# A table of work function and density of states near the Fermi level for films with (010) faces that contain silicon

The table below lists the work function and density of states near the Fermi level of 7 films with (010) faces that contain silicon, all calculated with WC in SIESTA 5.4.2. The crystal structures used here had been relaxed beforehand with another method, PBEsol.

```
crystal           crystal structure    film  work function (eV)  DOS within 0.2 eV of the Fermi level (states/eV per atom)
NiPdSi2(010)                 Pmn2_1  10.7 Å               4.715                                                       0.32
Pt2SiGe(010)                 Pmc2_1  18.1 Å               4.610                                                       0.39
Ni2Pd3PtSi3(010)               Amm2  21.1 Å               4.608                                                       0.26
TiPdSi2(010)                 Pmc2_1  14.3 Å               4.594                                                       0.58
CoCuSi2(010)                 Pmc2_1  17.0 Å               3.886                                                       0.42
TiNbSi2(010)                   Cmmm   4.5 Å               3.458                                                       0.64
TiSi(010)                      Cmmm   8.2 Å               3.340                                                       0.88
```

Broadly speaking, the crystals with a higher density of states near the Fermi level are those with a smaller work function, though the link is a tendency rather than a rule. A case that runs against it is NiPdSi2(010), whose density of states near the Fermi level of 0.32 states/eV per atom exceeds the 0.26 states/eV per atom of Ni2Pd3PtSi3(010), while its work function of 4.715 eV is larger than the value for Ni2Pd3PtSi3(010), 4.608 eV. Among the crystals, 3 contain titanium. Their mean density of states near the Fermi level is 0.70 states/eV per atom, against 0.35 states/eV per atom for the others. The density of states near the Fermi level is highest for TiSi(010), at 0.88 states/eV per atom, and lowest for Ni2Pd3PtSi3(010), at 0.26 states/eV per atom.